For 7 crystals of space group P-31m we compute the mean nearest-neighbour distance and lattice parameter c with revTPSS in VASP. The table gives the values.

| crystal | mean nearest-neighbour distance (Å) | c (Å) |
|---|---|---|
| W2C | 2.09 | 4.73 |
| HgAs2O6 | 1.92 | 5.08 |
| CaSb2O6 | 2.05 | 5.09 |
| PbSb2O6 | 2.07 | 5.39 |
| SrSb2O6 | 2.07 | 5.45 |
| PbAs2O6 | 1.94 | 5.49 |
| BaSb2O6 | 2.09 | 5.83 |

The mean nearest-neighbour distance rises steadily through the series CaSb2O6 2.05 Å, SrSb2O6 2.07 Å, BaSb2O6 2.09 Å, in which one element descends its group. The mean nearest-neighbour distance does not follow the lattice parameter c in any clear way across these crystals.